# Selected crystals that contain indium: calculated band gaps

The 8 crystals that contain indium below are listed with their band gaps, computed by LDA in SIESTA. All calculations use structures previously relaxed with r2SCAN. Mean atomic mass: computed from the formula, independent of the calculations.

| crystal | structure | band gap (eV) | mean atomic mass (u) |
|---|---|---|---|
| Ga3In5Pd4 | P-43m | 0.000 | 100.7 |
| In2TeS | Fmmm | 0.000 | 97.3 |
| Al5In3As8 | P3m1 | 0.566 | 67.4 |
| ScZrInC | P-6m2 | 0.000 | 65.8 |
| Ga4In4AsP7 | Pm | 0.765 | 64.4 |
| Al2In3P5 | R3m | 1.140 | 55.3 |
| AlGaIn2N4 | Aem2 | 1.066 | 47.8 |
| Y2GaInO6 | R3 | 2.712 | 45.8 |

A higher mean atomic mass mostly goes with a smaller band gap in these crystals. An exception is Al5In3As8: its mean atomic mass is higher than that of ScZrInC (67.4 u against 65.8 u), yet its band gap is larger (0.566 eV against 0.000 eV).